## Formation energy, density and volume per atom of crystals that contain cobalt

The formation energy, density and volume per atom shown here for 17 crystals that contain cobalt are calculated values. The unnamed code was used, with r2SCAN as the method.

```
crystal         structure  formation energy (eV/atom)  density (g/cm³)  volume per atom (Å³)
TiAl2Co            P4/mmm                       -0.48            4.905                13.605
TiCoO3                R-3                       -2.47            5.045                10.190
CoNiRuSi6            P3m1                       -0.37            5.339                13.382
Mn4Al4CoNi3Si4      P-43m                       -0.35            6.365                11.007
Co3Pt2Si10           R-3m                       -0.42            6.795                13.812
V2Co4SiGe3           Amm2                       -0.02            7.169                13.517
CoNi3SiGe3             Pm                       -0.28            7.784                12.826
TiCoMo               Ima2                       -0.08            8.028                13.979
GaCoCuAs           Pmn2_1                       -0.07            8.048                13.779
HfCo4Ge6            I-42m                       -0.17            8.774                14.625
CoPdGe2            Pmc2_1                       -0.26            8.935                14.432
Nb6CoRh             P-4m2                       -0.17            8.983                16.621
CoPtSi2            Pmc2_1                       -0.59            9.769                13.181
CoNiPd4Sn2           Pmmm                       -0.29           10.739                15.091
CoPt3SiGe3             Pm                       -0.45           12.220                15.120
Ta5CoMo4           P4/mmm                       -0.15           13.847                16.159
CoNiPt4            P4/nmm                       -0.15           17.839                13.931
```

- Crystals with a higher density tend to have a larger volume per atom as well.
- An exception is found for CoPtSi2 and Co3Pt2Si10: the density of CoPtSi2 is higher (9.769 g/cm³ against 6.795 g/cm³), yet its volume per atom is smaller (13.181 Å³ against 13.812 Å³).
- Densities follow from two quantities: the mean atomic mass in u and the volume per atom in Å³. The first is divided by the second, and the quotient times 1.6605 is the density in g/cm³.
- Of all crystals in the table, TiCoO3 has the smallest volume per atom (10.190 Å³) and Nb6CoRh the largest (16.621 Å³).
- The 3 crystals that contain titanium have a mean volume per atom of 12.591 Å³, the others one of 14.106 Å³.